The following table holds 8 crystals with the zinc-blende structure. For each of them the isotopically pure lattice thermal conductivity at 300 K, elastic constant C12 and elastic constant C44 were calculated with r2SCAN, and the program used was VASP.

| crystal | lattice thermal conductivity at 300 K, single isotopes (W/(m K)) | C12 (GPa) | C44 (GPa) |
|---|---|---|---|
| BAs | 1669.12 | 68 | 157.3 |
| BeSe | 247.46 | 53 | 70.1 |
| InAs | 27.19 | 45 | 38.3 |
| ZnTe | 22.38 | 39 | 32.8 |
| ZnSe | 20.99 | 52 | 38.1 |
| MgTe | 19.98 | 32 | 19.4 |
| CdS | 17.21 | 55 | 25.8 |
| HgTe | 1.29 | 35 | 20.3 |

If we compare two crystals, the one with the higher elastic constant C44 will in most cases also have the higher isotopically pure lattice thermal conductivity at 300 K. One exception: ZnSe has a higher elastic constant C44 than ZnTe (38.1 GPa against 32.8 GPa), while its isotopically pure lattice thermal conductivity at 300 K is lower (20.99 W/(m K) against 22.38 W/(m K)).